## Calculated band gaps of crystals that contain selenium

The table below lists the band gaps of 17 crystals that contain selenium, as I calculated them with GLLB-SC in GPAW 26.7.0. The structures used here were relaxed beforehand with PBE. The mean atomic mass is listed for reference and follows from the formula alone.

| crystal | structure | band gap (eV) | mean atomic mass (u) |
|---|---|---|---|
| Mg2SeS | R3m | 5.1 | 40 |
| CdSeO4 | Cmcm | 3.9 | 43 |
| BeSe | zinc blende | 4.3 | 44 |
| Zn3SeS2 | C222 | 1.9 | 57 |
| ZnAl2Se4 | I-4 | 3.7 | 62 |
| Mg2TeSe | P4/mmm | 2.3 | 64 |
| Y2Se2S | P-6m2 | 2.4 | 74 |
| MgCdSe2 | P6_3mc | 2.5 | 74 |
| GeSe | R3m | 0.8 | 76 |
| Zn3Te2Se | P3m1 | 1.1 | 88 |
| In2CdSe4 | I-4 | 1.9 | 94 |
| Zn3CdHgPbSe6 | Cm | 1.9 | 99 |
| Ge2SnTe2Se | Cm | 0.5 | 100 |
| Zn2Cd2Te3Se | Pmm2 | 1.2 | 102 |
| CdPbSeS | R3m | 2.5 | 108 |
| Cd2TeSe | R3m | 0.7 | 108 |
| Pb2SeS | Imma | 1.0 | 131 |

The band gap of Mg2SeS, 5.1 eV, is the largest in the table, and that of Ge2SnTe2Se, 0.5 eV, is the smallest. The mean atomic mass and the band gap tend to move in opposite directions, with some exceptions. The tendency does not hold for CdPbSeS and GeSe. The mean atomic mass of CdPbSeS is higher (108 u against 76 u), but its band gap (2.5 eV) is larger than that of GeSe (0.8 eV). The 5 crystals that contain tellurium have a mean band gap of 1.2 eV, the others one of 2.7 eV.

These results say nothing about whether each crystal can be made. Some of the crystals have so far been described only on paper.